The table below lists the electron affinity and mean nearest-neighbour distance of 9 films with (001) faces, all calculated with PBEsol in GPAW.

\begin{tabular}{lrrrr}
\hline
crystal & crystal structure & film & electron affinity (eV) & mean nearest-neighbour distance (Å) \\
\hline
SrS(001) & – & 15 Å, Sr at the surface & 2.23 & 2.96 \\
PbSe(001) & – & 9 Å, Pb at the surface & 3.79 & 2.96 \\
ZnP2(001) & – & 14 Å, P at the surface & 3.63 & 2.22 \\
Mg2ZnO3(001) & I4/mmm & 19.0 Å & 2.28 & 2.10 \\
HfO2(001) & Pbca & 10.1 Å & 3.98 & 2.05 \\
CaZnF4(001) & I4\_1/a & 11.0 Å & 3.29 & 1.98 \\
TiO2(001) & P4\_2/mnm & 4.4 Å & 4.00 & 1.87 \\
Ge2SnO6(001) & C2/c & 5.3 Å & 5.62 & 1.80 \\
TiGe2O6(001) & C2/c & 7.9 Å & 6.98 & 1.77 \\
\hline
\end{tabular}

Of the crystals in the table, TiGe2O6(001) has the largest electron affinity, at 6.98 eV, and SrS(001) has the smallest, at 2.23 eV. In most cases, a crystal whose mean nearest-neighbour distance is larger has a smaller electron affinity. Compare PbSe(001) with Mg2ZnO3(001). Although PbSe(001) has the larger mean nearest-neighbour distance of the two (2.96 Å and 2.10 Å), its electron affinity of 3.79 eV is larger than the 2.28 eV of Mg2ZnO3(001).